Films that contain antimony: band gap and ionisation energy

Calculation setup: PBE, code unnamed. The table gives band gap and ionisation energy for 15 films that contain antimony.

| crystal | crystal structure | film | band gap (eV) | ionisation energy (eV) |
|---|---|---|---|---|
| GaInSb2(11-20) | R3m | 6.8 Å | 0.18 | 4.609 |
| Ga2In2SbAsN2(11-20) | – | 7 Å, Sb at the surface | 0.20 | 4.448 |
| In2SbP(11-20) | P3m1 | 17.8 Å | 0.22 | 4.530 |
| GaInSbP(11-20) | R3m | 6.4 Å | 0.24 | 4.882 |
| Al5Ga5In5Sb6As9(010) | – | 10 Å, Sb at the surface | 0.28 | 4.347 |
| LiSbSe2(010) | P2_1/m | 14.4 Å | 0.37 | 4.914 |
| Al3InSb2P2(010) | Cm | 6.3 Å | 0.38 | 5.199 |
| Ga2InSbAs2(11-20) | P3m1 | 6.4 Å | 0.41 | 4.870 |
| ZnSiSb2(11-20) | R3m | 4.3 Å | 0.67 | 5.025 |
| Ga4SbAsP2(11-20) | R3m | 10.2 Å | 0.70 | 4.844 |
| Ga6Sb2AsP3(100) | C2 | 12.3 Å | 0.84 | 4.868 |
| AlInSbAs(11-20) | P3m1 | 8.6 Å | 1.09 | 5.043 |
| Ga2SbP(11-20) | R3m | 4.1 Å | 1.45 | 5.192 |
| In4SbAs3(11-20) | P3m1 | 4.4 Å | 1.68 | 5.201 |
| BaSb2O6(11-20) | P-31m | 8.1 Å | 2.09 | 6.909 |

- As a rule, ionisation energy and band gap go up together here: a higher ionisation energy mostly comes with a larger band gap.
- Compare LiSbSe2(010) with Ga4SbAsP2(11-20): ionisation energy 4.914 eV against 4.844 eV, so LiSbSe2(010) has the higher ionisation energy. Its band gap, 0.37 eV, is still smaller than the 0.70 eV of Ga4SbAsP2(11-20).
- With ionisation energy at 5.199 eV and 5.192 eV, Al3InSb2P2(010) and Ga2SbP(11-20) are almost equal there, yet their band gap differs: 0.38 eV against 1.45 eV.
- The ionisation energy of BaSb2O6(11-20) is the highest in the set (6.909 eV), and that of Al5Ga5In5Sb6As9(010) is the lowest (4.347 eV).